Crystals that contain cobalt: calculated Poisson's ratio, transverse speed of sound and degree of spin polarisation near the Fermi level

Using the unnamed code with PBEsol, Poisson's ratio, transverse speed of sound and degree of spin polarisation near the Fermi level were calculated for 12 crystals that contain cobalt. The table gives the results.

| crystal | structure | Poisson's ratio | transverse speed of sound (km/s) | degree of spin polarisation (%) |
|---|---|---|---|---|
| MnCo3 | Cu3Au type | 0.155 | 4.21 | 34 |
| Co2Mo | cubic Laves | 0.282 | 3.69 | 18 |
| Al2Co | CdI2 type | 0.282 | 3.66 | 3 |
| Co3W | Cu3Au type | 0.265 | 3.57 | 6 |
| Al4CoNi3 | Im-3m | 0.315 | 3.48 | 18 |
| FeCo8 | I4/mmm | 0.302 | 3.44 | 70 |
| GaFeCo2 | Heusler | 0.302 | 3.31 | 52 |
| MnGaCo2 | Heusler | 0.310 | 3.26 | 76 |
| CoRh | Amm2 | 0.304 | 3.14 | 14 |
| Fe2CoGe | F-43m | 0.330 | 3.10 | 30 |
| In2CoNi | P4/mmm | 0.331 | 2.36 | 3 |
| CoPt7 | Fm-3m | 0.354 | 2.10 | 33 |

For these entries, degree of spin polarisation near the Fermi level and transverse speed of sound appear unrelated. The 3 crystals that contain iron have a mean degree of spin polarisation near the Fermi level of 51 %. The others average 23 %.